**Results for aluminium-doped crystals: distance to the site's neighbours and substitution energy**

Listed below are 15 aluminium-doped crystals with their distance to the site's neighbours and substitution energy. All values were computed with HSE06 using the unnamed plane-wave code.

```
crystal	crystal structure	defect	mean distance to neighbours (Å)	substitution energy (eV)
CoPtO2	R-3m	Al-doped, cell of 28 atoms	1.92	-2.80
VB2	P6/mmm	Al-doped, cell of 24 atoms	1.93	4.66
YGaO3	Pnma	Al-doped, cell of 40 atoms	1.93	-3.06
YB4	P4/mbm	Al-doped, cell of 40 atoms	1.95	5.32
NbN	NiAs type	Al-doped, cell of 36 atoms	2.15	2.31
W2B	I4/mcm	Al-doped, cell of 24 atoms	2.45	2.24
NiSi	P2_13	Al-doped, cell of 32 atoms	2.45	-1.14
MgGa3Ni4	R-3m	Al-doped, cell of 32 atoms	2.46	-0.51
CaRu4Sn6	I-42m	Al-doped, cell of 33 atoms	2.63	0.38
Rh	fcc	Al-doped, cell of 27 atoms	2.64	-2.36
W	bcc	Al-doped, cell of 32 atoms	2.76	0.03
Pd9Sn2Bi	P4/mmm	Al-doped, cell of 24 atoms	2.78	-0.55
Sb	R-3m	Al-doped, cell of 32 atoms	3.03	0.23
MgIn7	Fm-3m	Al-doped, cell of 32 atoms	3.29	0.83
TaSn2	I4/mcm	Al-doped, cell of 24 atoms	3.35	0.06
```

Knowing the substitution energy of a crystal in this table says little about its distance to the site's neighbours. Dividing the table by whether the crystals contain tin gives 3 crystals with a mean distance to the site's neighbours of 2.92 Å and a remainder with a mean of 2.41 Å. The energies refer to neutral defects, with the pure elements as the source and sink of atoms.